**Density of states near the Fermi level and work function for a set of films with (010) faces**

The table lists the density of states near the Fermi level and work function of 8 films with (010) faces. All values were calculated with r2SCAN in the unnamed plane-wave code. Relaxation of the structures was done earlier, using LDA.

| crystal | crystal structure | film | DOS within 0.2 eV of the Fermi level (states/eV per atom) | work function (eV) |
|---|---|---|---|---|
| Ti2CoCu(010) | P2_1/m | 6.0 Å | 0.759 | 3.45 |
| Ti6C5N(010) | C2/m | 4.5 Å | 0.465 | 4.03 |
| NiPdGe2(010) | Pmc2_1 | 5.9 Å | 0.528 | 4.22 |
| FeCo2Pt(010) | C2/m | 7.7 Å | 0.872 | 4.40 |
| Al2CoCu(010) | Cmmm | 14.0 Å | 0.644 | 4.54 |
| Cu2AgSn(010) | P2_1/m | 4.3 Å | 0.501 | 4.55 |
| Ir5Ru(010) | C2/m | 12.1 Å | 1.084 | 4.91 |
| TiVO4(010) | Cmmm | 9.7 Å | 0.266 | 5.37 |

The work function is largest for TiVO4(010), at 5.37 eV, and smallest for Ti2CoCu(010), at 3.45 eV. The work function and the density of states near the Fermi level show no clear relation in this table. Of the crystals listed, 3 contain cobalt. Their mean work function is 4.13 eV, while the remaining crystals average 4.62 eV.